The table below lists the mean nearest-neighbour distance and density of 7 crystals of space group P-6m2, all calculated with PW91 in Quantum ESPRESSO 7.5.

```
crystal   mean nearest-neighbour distance (Å)  density (g/cm³)
AlTl3                                   3.217             9.39
Na6BiP                                  2.988             2.80
RuOs                                    2.675            17.18
ZrTaC2                                  2.270            10.22
ZrWC2                                   2.227            10.80
ZrWN2                                   2.120             9.74
Zr2WMoN4                                2.116             8.32
```

Of all entries, RuOs shows the highest density (17.18 g/cm³). At the other end stands Na6BiP, with 2.80 g/cm³. Within this table, knowing the density of a crystal gives little indication of its mean nearest-neighbour distance.